Computed lattice parameter a, Debye temperature, Young's modulus and density across crystals of space group P6_222

Listed below are the lattice parameter a, Debye temperature, Young's modulus and density of 6 crystals of space group P6_222. The numbers come from calculations with r2SCAN as the method and VASP 6.6.1 as the code.

| crystal | a (Å) | elastic Debye temperature (K) | Young's modulus (GPa) | density (g/cm³) |
|---|---|---|---|---|
| TiO2 | 5.7203 | 285 | 33.27 | 2.234 |
| CrSi2 | 4.3663 | 848 | 418.12 | 5.167 |
| CdTe | 4.5666 | 179 | 47.71 | 6.320 |
| MoSi2 | 4.5868 | 707 | 395.19 | 6.322 |
| TaSi2 | 4.7832 | 558 | 370.09 | 9.094 |
| WSi2 | 4.5746 | 565 | 401.95 | 9.984 |

In most pairs of crystals, the one with the higher Debye temperature also has the higher Young's modulus. The tendency does not hold for TiO2 compared with CdTe. With 285 K its Debye temperature is higher than the 179 K of CdTe, while its Young's modulus of 33.27 GPa is lower than 47.71 GPa. The series CrSi2 848 K, MoSi2 707 K, WSi2 565 K replaces one element by the next one down its group at each step, and the Debye temperature decreases every time.